The table lists 6 crystals of space group P6_3/mmc with their density and elastic constant C11. All values were calculated with PET-OMAD-S in UPET.

<table>
<tr><th>crystal</th><th>density (g/cm³)</th><th>C11 (GPa)</th></tr>
<tr><td>K3Sb</td><td>2.38</td><td>23.85</td></tr>
<tr><td>Na3Sb</td><td>2.74</td><td>41.81</td></tr>
<tr><td>Li3Sb</td><td>3.08</td><td>73.64</td></tr>
<tr><td>BaLiAs</td><td>4.58</td><td>73.84</td></tr>
<tr><td>Ag3As</td><td>9.10</td><td>110.26</td></tr>
<tr><td>Ti3Al3C5</td><td>4.08</td><td>412.66</td></tr>
</table>

The elastic constant C11 is highest for Ti3Al3C5 (412.66 GPa) and lowest for K3Sb (23.85 GPa). In most cases, a crystal with a higher elastic constant C11 also has a higher density. This is a tendency, not a law.

Among the departures from this tendency is Ti3Al3C5. Its elastic constant C11 of 412.66 GPa exceeds the 73.84 GPa of BaLiAs, whereas its density (4.08 g/cm³) is lower than the 4.58 g/cm³ found for BaLiAs. The elastic constant C11 decreases steadily along Li3Sb 73.64 GPa, Na3Sb 41.81 GPa, K3Sb 23.85 GPa. Here one element goes down a group of the periodic table.